Values for surface energy and mean nearest-neighbour distance of 10 films with (001) faces come from PET-OMat-S calculations run in UPET.

```
crystal         crystal structure    film  surface energy (J/m²)  mean nearest-neighbour distance (Å)
MnFe2Co2(001)                C2/m  13.3 Å                   2.74                               2.4270
Mn(001)                       fcc   7.0 Å                   2.52                               2.5081
IrW(001)                     Pmma   9.6 Å                   2.46                               2.7084
Ni3Pt(001)                   C2/c   5.5 Å                   2.21                               2.4855
IrSi(001)                    Pnma   6.3 Å                   1.92                               2.3701
ZrC(001)                rock salt   9.4 Å                   1.58                               2.3015
Al9Pt2(001)                P2_1/c  13.2 Å                   1.25                               2.5400
Co2SbAsS2(001)               P2_1  17.2 Å                   0.77                               2.3005
ZnO(001)                rock salt   8.5 Å                   0.57                               2.1533
Sn(001)                  I4_1/amd   6.3 Å                   0.26                               2.9900
```

The surface energy ranges from 0.26 J/m² for Sn(001) to 2.74 J/m² for MnFe2Co2(001). The mean nearest-neighbour distance says little about the surface energy here. With almost equal mean nearest-neighbour distance (2.5081 Å and 2.5400 Å), Mn(001) and Al9Pt2(001) still differ clearly in surface energy (2.52 J/m² and 1.25 J/m²).